Here are 6 crystals of space group R3m that contain fluorine together with their lattice parameter c and band gap. These values are calculated, not measured: the method is LDA, and the program is VASP.

```
crystal	c (Å)	band gap (eV)
MoAsF	17.92	1.1
Rb2In2Br3F3	16.68	2.2
CaHfO2F2	18.06	5.4
LaYCF	18.02	0.0
CsRbIn2Br3F3	16.88	2.3
Cs2In2Br3F3	17.31	2.3
```

Of all the crystals listed, CaHfO2F2 has the largest band gap, 5.4 eV, while LaYCF has the smallest, 0.0 eV. In this set of crystals, knowing the lattice parameter c tells us little about the band gap. A useful pair to look at is CaHfO2F2 and LaYCF. With a lattice parameter c of 18.06 Å and 18.02 Å they are close, yet the band gap is 5.4 eV for CaHfO2F2 and 0.0 eV for LaYCF.

As always with such calculations, they do not show whether all of these crystals can be made, and some have only been studied on paper.